# Table of work function, density of states near the Fermi level, mean nearest-neighbour distance and surface energy, films that contain molybdenum

The table lists work function, density of states near the Fermi level, mean nearest-neighbour distance and surface energy for 9 films that contain molybdenum, calculated with PBE in the unnamed code.

| crystal | crystal structure | film | work function (eV) | DOS within 0.2 eV of the Fermi level (states/eV per atom) | mean nearest-neighbour distance (Å) | surface energy (J/m²) |
|---|---|---|---|---|---|---|
| TiRe2Mo(110) | Heusler | 11.0 Å | 4.66 | 0.893 | 2.6402 | 3.0 |
| TiMo2Si6(001) | C222 | 13.0 Å | 4.30 | 0.468 | 2.5153 | 2.1 |
| Mo2SiGe(100) | P2_1 | 4.9 Å | 4.19 | 0.695 | 2.4656 | 1.8 |
| WMoN(110) | P2/m | 9.9 Å | 4.07 | 0.595 | 2.1069 | 2.3 |
| HfTiMo2C4(010) | C2/m | 4.7 Å | 4.03 | 0.404 | 2.0789 | 2.9 |
| W2MoSi6(001) | C2/m | 17.9 Å | 4.02 | 0.351 | 2.5718 | 2.7 |
| Ti2Mo2CN(100) | I-4m2 | 6.4 Å | 3.96 | 0.826 | 2.0166 | 1.9 |
| NbMoN2(11-20) | P3m1 | 4.4 Å | 3.78 | 0.637 | 2.0716 | 2.5 |
| WMoN2(11-20) | P3m1 | 4.4 Å | 3.64 | 0.484 | 1.9689 | 1.3 |

- Of all entries, TiRe2Mo(110) shows the largest mean nearest-neighbour distance (2.6402 Å) and WMoN2(11-20) the smallest (1.9689 Å).
- The table shows a tendency for mean nearest-neighbour distance to follow work function. Crystals with a larger work function mostly have a larger mean nearest-neighbour distance.
- Mo2SiGe(100) and W2MoSi6(001) go against this tendency. Mo2SiGe(100) has the larger work function (4.19 eV against 4.02 eV), yet its mean nearest-neighbour distance is smaller: 2.4656 Å against 2.5718 Å.
- Compare HfTiMo2C4(010) and W2MoSi6(001): work function nearly equal at 4.03 eV and 4.02 eV, mean nearest-neighbour distance well apart at 2.0789 Å and 2.5718 Å.